SevenNet 0.13.0 calculations with SevenNet-l3i5 give the minimum optical phonon frequency and transverse speed of sound of the 12 crystals of space group Imm2 that contain selenium listed here. The mean atomic mass is not a calculated result but follows from the formula.

```
crystal,mean atomic mass (u),min. optical phonon at Γ (cm⁻¹),transverse speed of sound (km/s)
Cd7Te2Se2S3,92.59,24,1.64
ZnCdHgSe3,102.55,29,1.60
Mg5TeSe2S2,47.12,51,2.44
Zn4HgTeSe4,90.56,28,1.80
Zn5TeSe2S2,67.66,43,2.16
Zn3CdHgSe5,90.40,28,1.74
Mg3Se2S,43.82,73,2.46
Hg3TeSe2,147.89,21,1.26
Mg2Hg3Se5,104.52,24,1.53
Zn3TeSe2,80.28,53,1.94
CdHg4Se5,130.96,22,1.34
Hg5TeSe2S2,135.26,18,1.30
```

The minimum optical phonon frequency is highest for Mg3Se2S, at 73 cm⁻¹, and lowest for Hg5TeSe2S2, at 18 cm⁻¹. A higher mean atomic mass tends to go with a lower minimum optical phonon frequency. One departure: ZnCdHgSe3 exceeds Zn4HgTeSe4 in mean atomic mass (102.55 u against 90.56 u), while its minimum optical phonon frequency of 29 cm⁻¹ is higher than the 28 cm⁻¹ of Zn4HgTeSe4. Averaged over the 7 crystals that contain mercury, the minimum optical phonon frequency is 24 cm⁻¹. The remaining crystals average 49 cm⁻¹.